# Calculated volume per atom and band gap for crystals that contain lutetium

Calculated values of volume per atom and band gap for 12 crystals that contain lutetium follow. All runs used PBE in VASP.

```
crystal       structure  volume per atom (Å³)  band gap (eV)
LuTa2AlSe8           Cm                  26.8           0.53
Lu2Se2S           P-6m2                  28.3           1.04
LuYNb2O8             P1                  12.0           2.87
LuNbO4             Cmmm                  13.1           2.26
LuFe2       cubic Laves                  15.2           0.00
LuSc6AlN8          Pmm2                  11.4           0.15
LuFeO3           P6_3cm                  12.0           0.00
LaLuTl2S4          C2/m                  27.7           1.75
LaLu2YO6          P-3m1                  15.7           3.17
LuFeC2             Amm2                  11.6           0.00
LuYAl2O6             Pm                  11.7           3.76
LuScBiSb            R3m                  27.8           0.00
```

Across these entries, band gap and volume per atom vary without a clear connection. Averaged over the 3 crystals that contain yttrium, the band gap is 3.27 eV. The remaining crystals average 0.64 eV.